## Calculated band gaps of crystals of space group P3m1

This table summarizes band gaps of 8 crystals of space group P3m1, as computed at the r2SCAN+D4 level with VASP. Geometry relaxation had been carried out with PBE before these calculations. The mean atomic mass is not a calculated result but follows from the formula.

<table>
<tr><th>crystal</th><th>mean atomic mass (u)</th><th>band gap (eV)</th></tr>
<tr><td>AlB3N4</td><td>14.43</td><td>4.121</td></tr>
<tr><td>Cd3TeSe2</td><td>103.80</td><td>0.493</td></tr>
<tr><td>NaGaSeS</td><td>50.94</td><td>1.364</td></tr>
<tr><td>Cu2SeS</td><td>59.53</td><td>0.000</td></tr>
<tr><td>Rb5Ag3</td><td>93.87</td><td>0.000</td></tr>
<tr><td>LiGaSeS</td><td>46.92</td><td>1.204</td></tr>
<tr><td>Cd2SeS</td><td>83.96</td><td>1.129</td></tr>
<tr><td>Na2Li2TeSe3</td><td>53.05</td><td>0.368</td></tr>
</table>

Crystals with a higher mean atomic mass tend to have a smaller band gap. An exception is Cd3TeSe2, whose mean atomic mass of 103.80 u exceeds that of Cu2SeS (59.53 u), yet whose band gap (0.493 eV) is larger than that of Cu2SeS (0.000 eV).